We calculated the band gap and mean nearest-neighbour distance of 8 crystals of space group Pnma that contain oxygen with LDA. The runs were done in VASP 6.6.1. The table below collects the results.

```
crystal  band gap (eV)  mean nearest-neighbour distance (Å)
CuAsO            0.000                                 1.88
LaRhO3           0.570                                 2.09
NaNbO3           2.170                                 2.04
CaGeO3           2.583                                 1.97
KNO3             2.718                                 1.54
ThO2             3.288                                 2.33
LaScO3           3.892                                 2.13
MgSiO3           6.174                                 1.83
```

The band gap spans from 0.000 eV for CuAsO to 6.174 eV for MgSiO3. Knowing the band gap of a crystal here does not indicate its mean nearest-neighbour distance in any clear way.